## Computed defect formation energy and maximum shift of a host atom across point defects in crystals that contain hafnium

The defect formation energy and maximum shift of a host atom of 13 point defects in crystals that contain hafnium were computed in the unnamed plane-wave code at the r2SCAN level and are listed here.

```
crystal     crystal structure                                                                      defect  defect formation energy (eV)  max. shift of a host atom (Å)
ZrHf                  WC type                                                Zr vacancy, cell of 35 atoms                         2.406                          0.045
Hf4CN2                 I4/mmm                                                 C vacancy, cell of 34 atoms                         2.568                          0.055
Hf3Ti3C2N4                 Cm                          Hf vacancy (next to 3 C and 3 N), cell of 35 atoms                         4.649                          0.154
Mg3HfNi8                  R3m          Ni-on-Mg antisite (next to 3 Hf, 1 Mg and 12 Ni), cell of 36 atoms                         0.634                          0.181
ZrHfN                  Pmn2_1                                         Hf-on-Zr antisite, cell of 24 atoms                         0.073                          0.027
ZrHfC2                   R-3m                                                 C vacancy, cell of 27 atoms                         1.533                          0.093
Zr2HfTi3N6                 Cm                                  Ti vacancy (site 1 of 3), cell of 35 atoms                         2.638                          0.141
HfTiSe4                    Pc                                                Hf vacancy, cell of 23 atoms                         6.026                          0.799
HfTi2CN2                 Imm2                                                Hf vacancy, cell of 29 atoms                         4.668                          0.149
HfTi4N5                  R-3m                                                Hf vacancy, cell of 39 atoms                         1.977                          0.088
ZrHf2MoPb2               Immm                                         Zr-on-Pb antisite, cell of 36 atoms                         1.982                          0.259
HfCr2                P6_3/mmc                                                Hf vacancy, cell of 35 atoms                         5.689                          0.119
HfN                    I4/mmm  O interstitial, +0.75% biaxial strain in the (001) plane, cell of 33 atoms                        -1.073                          0.317
```

The maximum shift of a host atom does not follow the defect formation energy in any clear way here. Of all entries, the Hf vacancy in HfTiSe4 reaches the largest maximum shift of a host atom (0.799 Å) and the Hf-on-Zr antisite in ZrHfN the smallest (0.027 Å).

The defects are neutral. Their energies refer to atoms exchanged with the pure elements.